### Crystals that contain tin: calculated maximum atomic spin moments

For 7 crystals that contain tin, the maximum atomic spin moments were calculated with PBEsol using CP2K, and the values are given below. The crystal structures had been relaxed with PBE before these calculations were made. The mean atomic mass in the table is not a result of the calculations but follows from the formula.

```
crystal	structure	mean atomic mass (u)	max. spin moment of an atom (μB)
ZnCuSn2O4	P4mm	53.8	0.00
Ba3ZrRuSnO9	Amm2	57.8	1.46
VSnH3	Cmcm	34.5	1.80
Sc3Mn3Sn2	P-6m2	67.1	3.72
MnCu2SnS4	I-42m	53.6	4.63
MnCu2SnSe4	I-42m	77.1	4.68
TiMn2SnO6	R3	37.2	4.90
```

The maximum atomic spin moment does not follow the mean atomic mass in any clear way here. Of all entries, TiMn2SnO6 has the largest maximum atomic spin moment, at 4.90 μB, while ZnCuSn2O4 has the smallest, at 0.00 μB.